We calculate the Debye temperature and volume per atom of 20 crystals that contain tin with PET-OMat-S in UPET 0.3.1 and collect the values in the table below. Unlike the other columns, the mean atomic mass follows directly from the formula.

| crystal | structure | elastic Debye temperature (K) | volume per atom (Å³) | mean atomic mass (u) |
|---|---|---|---|---|
| ZrWSn2Se4S4 | C2/m | 209.57 | 26.06 | 79.72 |
| Si5Ge8Sn3 | Cm | 334.41 | 24.62 | 67.35 |
| Co2IrSn3 | Cmmm | 319.78 | 18.22 | 111.04 |
| Si4Sn | C2/m | 424.42 | 22.99 | 46.21 |
| Si5Ge4Sn3 | P31m | 336.23 | 25.29 | 65.59 |
| CoSnF6 | Fm-3m | 388.40 | 16.52 | 36.45 |
| Sn3N4 | P31c | 373.69 | 17.38 | 58.88 |
| Ni3Sn2Bi2 | C2/m | 219.19 | 19.73 | 118.78 |
| Li2CuSn | F-43m | 329.46 | 15.58 | 49.03 |
| Si6Ge5Sn | P31m | 403.16 | 22.85 | 54.20 |
| WSnO5 | Cc | 398.21 | 12.64 | 54.65 |
| PtSn3Se4S4 | C2/m | 231.96 | 25.40 | 82.94 |
| HfSnC2 | P3m1 | 348.39 | 16.21 | 80.31 |
| Ge3Sn3N8 | P-6 | 410.24 | 14.66 | 49.01 |
| Si4GeSnN8 | Pm | 645.54 | 11.89 | 29.70 |
| Si2Ge7Sn | Imm2 | 337.85 | 24.25 | 68.33 |
| Si8GeSn2C | Cm | 400.18 | 22.28 | 45.56 |
| Si4SnC5 | R3m | 878.17 | 11.61 | 29.11 |
| SiGeSn2 | P3m1 | 273.96 | 28.98 | 84.53 |
| NiCu5Sn2 | Pm | 310.92 | 14.11 | 76.73 |

ZrWSn2Se4S4 shows the lowest Debye temperature, 209.57 K, and Si4SnC5 the highest, 878.17 K. The table shows a tendency for the mean atomic mass to decrease as the Debye temperature increases.

Compare Co2IrSn3 with ZrWSn2Se4S4: Co2IrSn3 has the higher Debye temperature (319.78 K versus 209.57 K) but the higher mean atomic mass (111.04 u versus 79.72 u). Likewise, HfSnC2 shows a higher Debye temperature than Li2CuSn (348.39 K versus 329.46 K) and still has a mean atomic mass (80.31 u) that is higher than that of Li2CuSn (49.03 u). Averaged over the 3 crystals that contain carbon, the Debye temperature is 542.25 K. The remaining crystals average 349.82 K.